The table below gives the minimum direct gaps of 10 crystals that contain tantalum, which I calculated with LDA in ABINIT. All structures used here had first been relaxed with PBE. The mean atomic mass is not a calculated result but follows directly from the formula.

| crystal | structure | mean atomic mass (u) | minimum direct gap (eV) |
|---|---|---|---|
| Li2TaPO6 | R-3 | 32 | 3.8 |
| Li2TaNbO6 | R-3 | 38 | 2.9 |
| Li2TaSbO6 | R-3 | 41 | 3.2 |
| RbLiTa2O6 | Amm2 | 55 | 2.8 |
| NaLiTa2O4 | P-3m1 | 57 | 1.6 |
| Ba2ScTaO6 | Pmm2 | 60 | 1.4 |
| TaGaC2 | R3m | 69 | 1.5 |
| Ba3Ta2CdO9 | P-3m1 | 69 | 3.6 |
| ScTaPb2O6 | Fm-3m | 74 | 2.5 |
| TaPb2BiO6 | Fm-3m | 90 | 1.0 |

I find the largest value of minimum direct gap for Li2TaPO6, 3.8 eV, and the smallest for TaPb2BiO6, 1.0 eV. I see a general tendency for the minimum direct gap to decrease as the mean atomic mass increases. The tendency does not hold for Ba3Ta2CdO9 and RbLiTa2O6. Although Ba3Ta2CdO9 has the higher mean atomic mass, 69 u compared with 55 u, its minimum direct gap of 3.6 eV is larger than the 2.8 eV of RbLiTa2O6.